**Crystals that contain iridium: calculated maximum atomic spin moment and density of states near the Fermi level**

The following table summarises the maximum atomic spin moment and density of states near the Fermi level obtained so far for 12 crystals that contain iridium. Every value comes from a calculation with PBEsol, run in FLEUR. All calculations start from structures that had previously been relaxed with PBE.

```
crystal     structure  max. spin moment of an atom (μB)  DOS within 0.2 eV of the Fermi level (states/eV per atom)
Li2FeIrO4        R-3m                              3.88                                                        0.6
TiAlCoIr         P4mm                              0.83                                                        0.7
Mn2FeIr       Heusler                              2.69                                                        1.0
Co3Ir            Pmm2                              1.81                                                        1.1
Co3Ir           P-6m2                              1.76                                                        1.2
Co3Ir        P6_3/mmc                              1.52                                                        1.3
FeIr3      Cu3Au type                              2.74                                                        1.3
Co2Ir            C2/c                              1.58                                                        1.3
Co2NiIr          R-3m                              1.81                                                        1.4
Co2IrRu          C2/m                              1.25                                                        1.4
Co2NiIr          Pmmm                              1.57                                                        1.6
NdAuIrSi3       P-6m2                              3.27                                                        2.7
```

The density of states near the Fermi level ranges from 0.6 states/eV per atom for Li2FeIrO4 up to 2.7 states/eV per atom for NdAuIrSi3. The maximum atomic spin moment and the density of states near the Fermi level do not appear to be connected in any clear way for these crystals.